# Computed maximum shift of a host atom, defect formation energy and outward shift of the neighbours for a set of silver vacancies in crystals that contain silver

The table contains 15 silver vacancies in crystals that contain silver. For each crystal it shows the maximum shift of a host atom, defect formation energy and outward shift of the neighbours, calculated with r2SCAN in VASP.

\begin{tabular}{lrrrrr}
\hline
crystal & crystal structure & defect & max. shift of a host atom (Å) & defect formation energy (eV) & mean outward shift of neighbours (Å) \\
\hline
Cu3AgO2 & R-3m & Ag vacancy, cell of 23 atoms & 0.20 & 0.666 & -0.203 \\
GaCd2AgSe4 & Pmn2\_1 & Ag vacancy, cell of 31 atoms & 0.24 & 1.218 & -0.159 \\
AgAuTe4 & P2/c & Ag vacancy, cell of 23 atoms & 0.18 & 0.768 & -0.063 \\
Li3Ag & Fm-3m & Ag vacancy, cell of 31 atoms & 0.18 & 0.326 & -0.040 \\
ScZrAgS4 & Imma & Ag vacancy, cell of 27 atoms & 0.09 & 1.288 & -0.038 \\
CdAg3 & P6\_3/mmc & Ag vacancy, cell of 23 atoms & 0.11 & 0.559 & -0.036 \\
Ag & fcc & Ag vacancy, cell of 26 atoms & 0.03 & 0.941 & -0.035 \\
InAg3 & P-3m1 & Ag vacancy (next to 12 Ag), cell of 35 atoms & 0.06 & 1.001 & -0.034 \\
Na3In2Ag & Fd-3m & Ag vacancy, cell of 23 atoms & 0.05 & 0.748 & -0.031 \\
SrAgAs & P6\_3/mmc & Ag vacancy, cell of 23 atoms & 0.09 & 0.408 & -0.029 \\
LaAgSb2 & P4/nmm & Ag vacancy, cell of 31 atoms & 0.09 & 0.904 & -0.029 \\
NaAg2 & cubic Laves & Ag vacancy, cell of 23 atoms & 0.02 & 0.784 & -0.009 \\
BaAgAs & P6\_3/mmc & Ag vacancy, cell of 23 atoms & 0.09 & 0.601 & 0.020 \\
NaAgSe & P4/nmm & Ag vacancy, cell of 23 atoms & 0.27 & 0.829 & 0.027 \\
AgHF2 & R-3m & Ag vacancy, cell of 31 atoms & 0.32 & 0.890 & 0.250 \\
\hline
\end{tabular}

Of all crystals in the table, the Ag vacancy in ScZrAgS4 has the highest defect formation energy and the Ag vacancy in Li3Ag the lowest. In this table, the maximum shift of a host atom and the defect formation energy show no clear relation. All defects here carry no charge. Their energies refer to atoms exchanged with the pure elements.